# Crystals that contain nickel and their calculated density, formation energy and mean nearest-neighbour distance

For 8 crystals that contain nickel, the density, formation energy and mean nearest-neighbour distance were obtained from PBE calculations carried out in Quantum ESPRESSO, and the results are compiled below.

| crystal | structure | density (g/cm³) | formation energy (eV/atom) | mean nearest-neighbour distance (Å) |
|---|---|---|---|---|
| ZrHfNi6 | P-6m2 | 9.88 | -0.49 | 2.53 |
| NiIrSi2 | Pmc2_1 | 9.51 | -0.59 | 2.35 |
| Co3Ni2Pd | P-3m1 | 9.41 | 0.06 | 2.49 |
| NiPdRu6Si4 | Pm | 9.30 | -0.40 | 2.44 |
| Al3CoNiIr | P4mm | 8.62 | -0.70 | 2.51 |
| AlNi2As | Pmc2_1 | 6.68 | -0.38 | 2.37 |
| Al5Ni2Cu3 | P4/mmm | 5.75 | -0.38 | 2.53 |
| CoNiRu2Si8 | R3m | 5.35 | -0.34 | 2.37 |

Within this table, the density shows no systematic dependence on the mean nearest-neighbour distance.